The table below lists the elastic constant C11 and transverse speed of sound of 19 crystals that contain calcium, calculated with PBE in GPAW.

| crystal | C11 (GPa) | transverse speed of sound (km/s) |
|---|---|---|
| Sr7Ca (Fm-3m) | 16 | 1.5 |
| CaTl (CsCl type) | 44 | 1.6 |
| CaHg (CsCl type) | 54 | 1.7 |
| K2Ca2BiAs (P4mm) | 39 | 1.7 |
| CaCd (CsCl type) | 45 | 2.0 |
| CaPbF4 (R-3m) | 99 | 2.1 |
| CaIr2 (cubic Laves) | 231 | 2.2 |
| NaCaIn3P4 (P-43m) | 74 | 2.3 |
| CaPd2 (cubic Laves) | 132 | 2.3 |
| CaCl2 (fluorite) | 87 | 2.3 |
| Ca2Ge (antifluorite) | 79 | 3.0 |
| CaMoGeO6 (P312) | 226 | 3.1 |
| CaMoO3 (cubic perovskite) | 351 | 3.6 |
| Sr2CaO3 (P-3m1) | 165 | 3.6 |
| CaHfO3 (cubic perovskite) | 360 | 3.8 |
| CaS (rock salt) | 123 | 3.9 |
| CaMgTi2P4 (P4/mmm) | 195 | 3.9 |
| CaAl2 (cubic Laves) | 111 | 4.2 |
| Ca3CO (Pm-3m) | 157 | 4.4 |

The elastic constant C11 and the transverse speed of sound tend to rise together: where the elastic constant C11 is higher, the transverse speed of sound is usually higher too. The trend does not hold for every pair. CaIr2 has the higher elastic constant C11 (231 GPa against 111 GPa), yet its transverse speed of sound is lower than that of CaAl2 (2.2 km/s against 4.2 km/s).